The density, mean nearest-neighbour distance and formation energy of 11 crystals of space group Pmm2 were determined by PBE+D3(BJ) calculations in CP2K and are presented below. Unlike the other columns, the mean atomic mass is determined by the formula alone and not by the calculations.

| crystal | mean atomic mass (u) | density (g/cm³) | mean nearest-neighbour distance (Å) | formation energy (eV/atom) |
|---|---|---|---|---|
| CuAuICl | 106 | 7.4 | 2.6674 | −0.0988 |
| BaZnAsI | 101 | 4.4 | 2.8718 | −0.8050 |
| Al2Ga2BiSb3 | 96 | 5.3 | 2.6755 | −0.0526 |
| SrZnAsI | 89 | 3.9 | 2.7373 | −0.7277 |
| BaSn2PbO6 | 68 | 7.8 | 2.1994 | −1.7842 |
| SrSn2PbO6 | 63 | 7.4 | 2.1692 | −1.7761 |
| AlInAsP | 62 | 4.3 | 2.4526 | −0.3359 |
| CaSn2PbO6 | 58 | 6.9 | 2.1294 | −1.7304 |
| Ca12SiGe3O4 | 40 | 3.1 | 2.5038 | −1.5995 |
| Ca12Si3GeO4 | 35 | 2.8 | 2.4954 | −1.5494 |
| CaS3 | 34 | 2.7 | 2.4718 | −1.0169 |

The mean nearest-neighbour distance generally follows the formation energy, being larger in crystals whose formation energy is higher. This tendency is not without exceptions. Although CuAuICl has the higher formation energy (−0.0988 eV/atom against −0.8050 eV/atom for BaZnAsI), its mean nearest-neighbour distance of 2.6674 Å is smaller than that of BaZnAsI, 2.8718 Å. Likewise, AlInAsP does not follow the trend when compared with Ca12SiGe3O4: its formation energy is higher (−0.3359 eV/atom against −1.5995 eV/atom), whereas its mean nearest-neighbour distance, at 2.4526 Å, is smaller than the 2.5038 Å of Ca12SiGe3O4.